Lattice parameter b, formation energy and lattice parameter a of crystals of space group P2 that contain oxygen

The data set contains 8 crystals of space group P2 that contain oxygen. For each, the lattice parameter b, formation energy and lattice parameter a were calculated with PBE, using SIESTA 5.4.2.

```
crystal    b (Å)  formation energy (eV/atom)   a (Å)
ZrSiGeO6    6.19                      -2.391  5.3609
CdHgW2O8    6.02                      -1.782  5.1458
CaZnW2O8    5.96                      -2.325  4.9841
InCuW2O8    5.90                      -1.888  4.8795
ZnCuW2O8    5.84                      -1.773  4.7134
ZrHf2TiO8   5.60                      -3.476  5.5961
ZrHf2GeO8   5.58                      -3.030  5.5738
ZrHf2SiO8   5.52                      -3.248  5.4949
```

As a tendency, the lattice parameter a is smaller for crystals whose formation energy is higher. The tendency does not hold for CdHgW2O8 and CaZnW2O8. Although the formation energy of CdHgW2O8 is higher (-1.782 eV/atom compared with -2.325 eV/atom), its lattice parameter a, 5.1458 Å, is larger than that of CaZnW2O8, 4.9841 Å. ZnCuW2O8 shows the highest formation energy in the set, -1.773 eV/atom, while ZrHf2TiO8 shows the lowest, -3.476 eV/atom. The mean formation energy is -3.251 eV/atom for the 3 crystals that contain hafnium and -2.032 eV/atom for the rest of the table.

The data set includes crystals that exist only on paper. Whether each of them can be made is not something these calculations reveal.